Product of resistivity and mean free path and lattice parameter c of crystals of space group I4mm that contain germanium

The numbers below are calculated, not measured. They give product of resistivity and mean free path and lattice parameter c for 13 crystals of space group I4mm that contain germanium, from PBEsol runs in GPAW 26.7.0.

| crystal | resistivity × mean free path (×10⁻¹⁶ Ω m²) | c (Å) |
|---|---|---|
| NaRhGe3 | 11.19 | 10.304 |
| CdRhGe3 | 13.58 | 11.455 |
| MgRhGe3 | 13.69 | 11.320 |
| SrPdGe3 | 15.42 | 10.170 |
| SrNiGe3 | 15.61 | 9.926 |
| SrRhGe3 | 18.24 | 10.094 |
| BaAuSi2Ge | 19.09 | 10.190 |
| SrIrGe3 | 19.72 | 10.074 |
| LaRhGe3 | 19.74 | 10.034 |
| LaFeGe3 | 19.75 | 9.893 |
| BaIn2AuGe | 21.13 | 11.577 |
| LaIrGe3 | 21.61 | 10.058 |
| BaAl2AuGe | 23.02 | 11.148 |

The product of resistivity and mean free path ranges from 11.19 ×10⁻¹⁶ Ω m² for NaRhGe3 to 23.02 ×10⁻¹⁶ Ω m² for BaAl2AuGe. Sorting by lattice parameter c doesn't put the products of resistivity and mean free path in any clear order. Of these crystals, 3 contain gold. Their mean product of resistivity and mean free path is 21.08 ×10⁻¹⁶ Ω m², against 16.86 ×10⁻¹⁶ Ω m² for the rest.